# Electron affinity, ionisation energy and band gap of single layers

We calculate the electron affinity, ionisation energy and band gap of 13 single layers with RPBE, using VASP 6.6.1, and collect the results in the table below. All structures come from a prior relaxation with PBEsol.

| crystal | electron affinity (eV) | ionisation energy (eV) | band gap (eV) |
|---|---|---|---|
| BiClO | 4.4 | 7.230 | 2.87 |
| YClO | 1.9 | 7.164 | 5.23 |
| YBiCl2O2 | 2.9 | 6.843 | 3.92 |
| NiRuCl6 | 5.8 | 6.178 | 0.43 |
| GaBiS3 | 4.5 | 5.973 | 1.45 |
| TiRuCl6 | 4.9 | 5.803 | 0.89 |
| VS2 | 5.8 | 5.798 | 0.00 |
| BiSbS3 | 4.9 | 5.792 | 0.84 |
| ZrSe2 | 5.0 | 5.430 | 0.42 |
| ScSbTe3 | 4.7 | 5.056 | 0.40 |
| BiSbTe3 | 4.1 | 5.027 | 0.89 |
| In2SbBr | 3.3 | 4.468 | 1.12 |
| AlFeP2S6 | 4.0 | 4.328 | 0.31 |

- The 3 crystals that contain oxygen have a mean electron affinity of 3.1 eV, the others one of 4.7 eV.
- The table shows a tendency for electron affinity to fall where band gap rises.
- One departure is seen for TiRuCl6, whose band gap of 0.89 eV is larger than the 0.31 eV of AlFeP2S6, while its electron affinity of 4.9 eV is larger than the 4.0 eV of AlFeP2S6.